# Table of elastic constant C11, minimum optical phonon frequency, Debye temperature and shear modulus for crystals that contain barium

Listed below are the calculated elastic constant C11, minimum optical phonon frequency, Debye temperature and shear modulus of 10 crystals that contain barium. All values come from PBEsol calculations carried out in Quantum ESPRESSO.

\begin{tabular}{lrrrr}
\hline
crystal & C11 (GPa) & min. optical phonon at Γ (cm⁻¹) & elastic Debye temperature (K) & shear modulus (GPa) \\
\hline
Ba2MgSO6 (Fm-3m) & 190 & 146.35 & 512.80 & 74.49 \\
Ba2NaClO6 (Fm-3m) & 161 & 122.10 & 440.63 & 53.76 \\
BaNaF3 (cubic perovskite) & 147 & -69.73 & 348.53 & 32.39 \\
BaTaSbO6 (P312) & 204 & 86.61 & 329.25 & 38.52 \\
BaCd2P2 (P-3m1) & 113 & 68.09 & 280.45 & 34.76 \\
BaAgAs (P-6m2) & 116 & 78.29 & 238.53 & 30.71 \\
BaIF (P4/nmm) & 61 & 66.56 & 190.42 & 17.00 \\
BaAl2Te4 (I422) & 38 & 25.43 & 183.15 & 15.79 \\
Ba2PI (R-3m) & 52 & 57.71 & 178.61 & 15.39 \\
BaBr2 (fluorite) & 49 & 97.63 & 152.68 & 10.33 \\
\hline
\end{tabular}

As a general tendency, the shear modulus is higher where the Debye temperature is higher. The tendency does not hold for every pair. For BaNaF3, the Debye temperature is higher than for BaTaSbO6 (348.53 K and 329.25 K), but the shear modulus is lower (32.39 GPa and 38.52 GPa). Separating the 3 crystals that contain oxygen from the rest gives a mean Debye temperature of 427.56 K for the former and 224.62 K for the latter. A remark on the table: any negative phonon frequency represents an imaginary one. The structure in question is therefore not stable as given. These calculations say nothing about whether each crystal can be made. Some of them exist only on paper.